# Calculated effective electron mass and band gap for crystals that contain silicon

Using GPAW with TASK, we calculated the effective electron mass and band gap of 9 crystals that contain silicon. The table summarises these values. The crystal structures used here had been relaxed beforehand with r2SCAN. The mean atomic mass is simply worked out from the formula, so it is not a result of the calculations.

<table>
<tr><th>crystal</th><th>structure</th><th>electron mass (mₑ)</th><th>mean atomic mass (u)</th><th>band gap (eV)</th></tr>
<tr><td>SiGe2SnO8</td><td>P-1</td><td>0.318</td><td>35.00</td><td>3.48</td></tr>
<tr><td>SiGe3O8</td><td>Cmmm</td><td>0.339</td><td>31.16</td><td>3.94</td></tr>
<tr><td>HfSi2PbO8</td><td>Imm2</td><td>0.350</td><td>47.49</td><td>2.49</td></tr>
<tr><td>SnSiO4</td><td>P2_1/c</td><td>0.363</td><td>35.13</td><td>3.90</td></tr>
<tr><td>Si2GeSnO8</td><td>P-1</td><td>0.388</td><td>31.29</td><td>4.28</td></tr>
<tr><td>MgSiO3</td><td>Cm</td><td>0.522</td><td>20.08</td><td>3.40</td></tr>
<tr><td>AlAgSiTe4</td><td>I-4</td><td>0.542</td><td>96.19</td><td>2.06</td></tr>
<tr><td>SiO2</td><td>P6_422</td><td>0.544</td><td>20.03</td><td>8.70</td></tr>
<tr><td>TiSiO4</td><td>F-43m</td><td>4.550</td><td>23.32</td><td>5.07</td></tr>
</table>

There is a general tendency for the band gap to be smaller in crystals whose mean atomic mass is higher. An exception appears with Si2GeSnO8 and MgSiO3. The band gap of Si2GeSnO8 is larger (4.28 eV, against 3.40 eV for MgSiO3), even though Si2GeSnO8 has the higher mean atomic mass (31.29 u, against 20.08 u).

MgSiO3 and SiO2 have nearly the same mean atomic mass (20.08 u and 20.03 u), yet their values of band gap differ clearly: 3.40 eV against 8.70 eV. For the band gap, the two extremes are SiO2, at 8.70 eV, and AlAgSiTe4, at 2.06 eV.